This table contains change in volume per atom, distance to the site's neighbours and substitution energy of 7 point defects in crystals that contain germanium. The values come from PET-OMat-S calculations run in UPET.

| crystal | crystal structure | defect | change in volume (%) | mean distance to neighbours (Å) | substitution energy (eV) |
|---|---|---|---|---|---|
| Ge2SiN4 | R3m | Sb-doped, cell of 28 atoms | 2.638 | 1.990 | 2.25 |
| ZnCu2GeSe4 | I-42m | Mn-doped, cell of 32 atoms | 1.614 | 2.499 | 0.06 |
| SiGe2Sn3 | P3m1 | As-doped, cell of 24 atoms | 1.383 | 2.705 | −0.20 |
| Si2GeN4 | P2_1/m | C-doped, cell of 28 atoms | 1.226 | 1.805 | 3.42 |
| Mo3Ge | Pm-3n | Sb-doped, cell of 32 atoms | 1.214 | 2.829 | 1.09 |
| CdGeAs2 | I-42d | Al-doped, cell of 40 atoms | −0.329 | 2.472 | −0.76 |
| Ge | P6_3/mmc | Fe-doped, cell of 48 atoms | −0.387 | 2.399 | 1.97 |

- The substitution energy ranges from −0.76 eV for Al-doped CdGeAs2 to 3.42 eV for C-doped Si2GeN4.
- Crystals with a higher substitution energy tend to have a smaller distance to the site's neighbours.
- The tendency does not hold for Sb-doped Mo3Ge compared with Al-doped CdGeAs2. With substitution energy values of 1.09 eV and −0.76 eV, their distances to the site's neighbours are 2.829 Å and 2.472 Å, so the distance to the site's neighbours of Sb-doped Mo3Ge is larger.

Defect energies are for neutral defects, with atoms exchanged against the pure elements.